The values in this table were calculated, not taken from elsewhere: band gap and density for 18 crystals of space group R-3m, from rSCAN runs in GPAW 26.7.0.

| crystal | band gap (eV) | density (g/cm³) |
|---|---|---|
| KYS2 | 2.718 | 3.105 |
| LiScF4 | 6.650 | 3.218 |
| NaScF4 | 6.896 | 3.333 |
| CsLaCl4 | 4.630 | 3.401 |
| LaAlH6 | 2.905 | 3.735 |
| KInS2 | 2.492 | 3.797 |
| KLuS2 | 2.697 | 4.704 |
| NaSbSe2 | 0.906 | 4.867 |
| ScAgF4 | 2.881 | 4.890 |
| GaAs | 0.461 | 5.165 |
| Sb | 0.000 | 6.366 |
| TiTaC2 | 0.000 | 9.884 |
| TaVC2 | 0.000 | 10.546 |
| NiRu | 0.000 | 10.908 |
| RuMo | 0.000 | 11.236 |
| HfTaC2 | 0.000 | 13.594 |
| IrRu | 0.000 | 17.584 |
| AuPt | 0.000 | 19.767 |

The 3 crystals that contain fluorine had a mean band gap of 5.476 eV, against 1.121 eV for the rest. The band gap and the density tended to move in opposite directions: where the band gap was larger, the density was mostly lower. One exception was CsLaCl4: its band gap was larger than that of KYS2 (4.630 eV against 2.718 eV), yet its density was higher (3.401 g/cm³ against 3.105 g/cm³).